For 10 crystals of space group Ibam, the table lists the band gap and volume per atom as computed with r2SCAN. I ran all calculations in VASP 6.6.1.

```
crystal   band gap (eV)  volume per atom (Å³)
Zr                 0.00                23.459
K2MnS2             1.92                27.277
Cs2MnTe2           1.94                44.846
Ti                 0.00                17.302
Cs2MnSe2           2.12                37.332
Cs2MnS2            2.02                33.462
W                  0.00                16.366
Na3AlP2            1.89                22.153
Hf                 0.00                22.379
Mo                 0.00                15.978
```

Cs2MnTe2 shows the largest volume per atom in the table, 44.846 Å³, while Mo shows the smallest, 15.978 Å³. Crystals with a larger band gap tend to have a larger volume per atom as well. Compare Na3AlP2 and Zr. The band gap of Na3AlP2 is larger (1.89 eV against 0.00 eV), but its volume per atom is smaller (22.153 Å³ against 23.459 Å³), contrary to the tendency. The series Cs2MnS2 33.462 Å³, Cs2MnSe2 37.332 Å³, Cs2MnTe2 44.846 Å³ shows a steady rise in volume per atom from one member to the next. Although the band gap of K2MnS2 (1.92 eV) is close to that of Cs2MnTe2 (1.94 eV), their volumes per atom differ markedly, at 27.277 Å³ and 44.846 Å³.